Calculated lattice parameter b and mean nearest-neighbour distance of crystals of space group Pmc2_1 that contain arsenic

Listed are 7 crystals of space group Pmc2_1 that contain arsenic with their lattice parameter b and mean nearest-neighbour distance, as calculated with PBEsol in the unnamed code.

```
crystal,b (Å),mean nearest-neighbour distance (Å)
GaInSbAs,7.452,2.5753
AlInAs2,7.171,2.4972
GaInAsP,7.053,2.4270
GaAlAs2,6.917,2.4497
GaInAsN,6.526,2.1404
VCrAs2,6.151,2.3858
MnCrAs2,6.080,2.3548
```

Of the crystals listed, GaInSbAs has the largest lattice parameter b (7.452 Å) and MnCrAs2 the smallest lattice parameter b (6.080 Å). Crystals with a larger mean nearest-neighbour distance generally have a larger lattice parameter b. The tendency does not hold for GaAlAs2 and GaInAsP: the mean nearest-neighbour distance of GaAlAs2 is larger (2.4497 Å against 2.4270 Å), while its lattice parameter b is smaller (6.917 Å against 7.053 Å). Averaged over the 4 crystals that contain indium, the lattice parameter b is 7.050 Å, compared with 6.383 Å for the rest.

Calculations of this kind do not show whether all of these crystals can be made, and some exist only on paper.